### Calculated effective hole mass, minimum direct gap and effective electron mass for crystals that contain oxygen

Here are effective hole mass, minimum direct gap and effective electron mass for 13 crystals that contain oxygen. None of these are measured. They were calculated with PBEsol+U in SIESTA 5.4.2. Before these calculations, the structures had been relaxed with PBEsol. The mean atomic mass is not a calculated result. It follows from the formula.

```
crystal        structure  hole mass (mₑ)  minimum direct gap (eV)  mean atomic mass (u)  electron mass (mₑ)
Si3GeO8               C2             2.3                    4.776                    24                 0.7
Si3GeO8               P2             1.1                    4.124                    24                 0.4
Hf2TiSiO8          I-4m2             4.2                    3.974                    47                 1.8
Hf2SiSnO8          I-4m2             3.1                    3.473                    53                 0.5
ZrTiPb2O6           Imm2             0.5                    2.748                    65                 0.3
HfTiPb2O6           Imm2             0.5                    2.739                    74                 0.3
Ti3GeO8               P2             1.8                    2.728                    29                 1.4
HfSnPb2O6           I4mm             0.6                    2.614                    81                 0.3
ZrHfPb2O6           I4mm             0.6                    2.543                    78                 0.3
Cd2SeSO8            Amm2             1.6                    2.340                    39                 0.4
NaLiLa2Sn4O12         Pm             2.6                    2.214                    49                 0.4
TiSnPb2O6           P4mm             0.7                    2.210                    68                 0.4
ZrTiPb2O6         P4/mmm             0.4                    2.158                    65                 0.3
```

Hf2TiSiO8 has the largest effective hole mass, at 4.2 mₑ. ZrTiPb2O6 (P4/mmm) has the smallest, at 0.4 mₑ. There is a tendency here. A larger effective hole mass mostly means a larger effective electron mass. Hf2SiSnO8 and Ti3GeO8 are one exception. The effective hole mass of Hf2SiSnO8 is larger (3.1 mₑ against 1.8 mₑ). But its effective electron mass is smaller (0.5 mₑ against 1.4 mₑ). Group the crystals. 6 of them contain lead, with a mean effective hole mass of 0.6 mₑ. The others give a mean of 2.4 mₑ.